Calculations with PBEsol in VASP 6.6.1 were carried out for 16 crystals of space group P4/mmm, and the resulting Grüneisen parameter, Debye temperature, Poisson's ratio and Young's modulus are tabulated below.

```
crystal   Grüneisen parameter at 300 K  elastic Debye temperature (K)  Poisson's ratio  Young's modulus (GPa)
Mg4SiPb                            1.4                         325.54             0.23                   76.8
NaSn                               1.8                         233.67             0.25                   50.0
BaSrTe2                            1.5                         190.31             0.26                   48.9
K2PtBr4                            1.4                         131.53             0.26                   17.5
HfTiH4                             1.2                         352.28             0.39                   98.3
TiRu6Mo                            2.5                         496.50             0.29                  374.4
Y2PS                               1.6                         444.14             0.23                  161.0
ZrTiN2                             1.9                         773.49             0.24                  428.9
Al2NiRu                            1.8                         558.23             0.26                  274.4
TaRh2Ir                            2.3                         455.31             0.25                  469.4
LaY                                0.7                         195.56             0.25                   51.6
TiAlN2                             1.8                        1019.68             0.21                  478.0
Sc2AsP                             1.5                         468.53             0.24                  152.3
ZnAlRh2                            2.0                         468.27             0.29                  268.6
LiScPd2                            1.8                         329.82             0.32                  115.0
SrCa2SbN                           1.4                         383.88             0.17                  112.7
```

At one end of the range lies TiAlN2, whose Young's modulus of 478.0 GPa is the highest in the table. At the other end lies K2PtBr4, with 17.5 GPa. If the crystals are compared pairwise, the one with the higher Young's modulus mostly also has the higher Debye temperature. If TaRh2Ir is compared with Al2NiRu, the tendency is seen to be reversed. The Young's modulus of TaRh2Ir (469.4 GPa) is higher than that of Al2NiRu (274.4 GPa), whereas its Debye temperature (455.31 K) is lower than that of Al2NiRu (558.23 K). For the 4 crystals that contain titanium, the Young's modulus averages 344.9 GPa. The remaining crystals average 149.8 GPa. With Young's modulus values of 469.4 GPa and 478.0 GPa, TaRh2Ir and TiAlN2 are nearly matched, but the Debye temperature of TaRh2Ir (455.31 K) differs clearly from that of TiAlN2 (1019.68 K).